Overview of surface energy and work function for films with (110) faces that contain aluminium

For 15 films with (110) faces that contain aluminium, the table lists surface energy and work function. These are calculated values, obtained with r2SCAN in VASP.

| crystal | crystal structure | film | surface energy (J/m²) | work function (eV) |
|---|---|---|---|---|
| AlGaNi2(110) | Heusler | 6.1 Å | 1.54 | 4.8 |
| Hf2AlPt2Sb(110) | I-42d | 8.8 Å | 1.94 | 4.1 |
| Zr3AlIn2(110) | P4/mmm | 6.5 Å | 1.44 | 3.9 |
| Al3CuRu(110) | I4mm | 6.6 Å | 1.39 | 4.6 |
| Al3Ru2(110) | I4/mmm | 4.3 Å | 2.31 | 4.6 |
| Al2Ru(110) | I4/mmm | 4.5 Å | 1.96 | 4.6 |
| AlNiCu(110) | I4mm | 8.2 Å | 1.63 | 4.9 |
| Al5Ni2PtRu2(110) | P4/mmm | 4.3 Å | 1.97 | 4.8 |
| AlPd(110) | P2_13 | 3.4 Å | 1.75 | 4.5 |
| Ti2AlCu(110) | Pmmm | 4.6 Å | 1.85 | 4.6 |
| Al2CuIr(110) | Cmme | 6.4 Å | 1.78 | 4.8 |
| Mn2Al(110) | I4/mmm | 9.7 Å | 2.50 | 4.9 |
| TiNbAl2Ru(110) | I4mm | 6.5 Å | 1.90 | 4.2 |
| Ti4Al5Ag(110) | P4/mmm | 6.0 Å | 1.72 | 4.2 |
| TiAlNi2(110) | Heusler | 6.2 Å | 1.97 | 4.2 |

Of all the crystals here, Mn2Al(110) has the highest surface energy (2.50 J/m²) and Al3CuRu(110) the lowest (1.39 J/m²). Comparing work function with surface energy across these crystals, I find no recognisable pattern.